Calculated values of band gap and mean nearest-neighbour distance are given for 8 crystals of space group C2 that contain selenium. All calculations were carried out in the unnamed plane-wave code at the rVV10 level.

| crystal | band gap (eV) | mean nearest-neighbour distance (Å) |
|---|---|---|
| VCrP2Se8 | 0.000 | 2.3138 |
| TeSe11 | 0.472 | 2.4851 |
| TeSe5 | 0.439 | 2.5099 |
| Hf3Te2Se2S2 | 0.255 | 2.6679 |
| ZrHf2Te2Se2S2 | 0.180 | 2.6722 |
| TeSe | 0.268 | 2.6900 |
| Te2Se | 0.274 | 2.7213 |
| Te5Se | 0.193 | 2.8192 |

The largest band gap in the table is found for TeSe11 (0.472 eV), the smallest for VCrP2Se8 (0.000 eV). In this table, the mean nearest-neighbour distance does not follow the band gap in any clear way.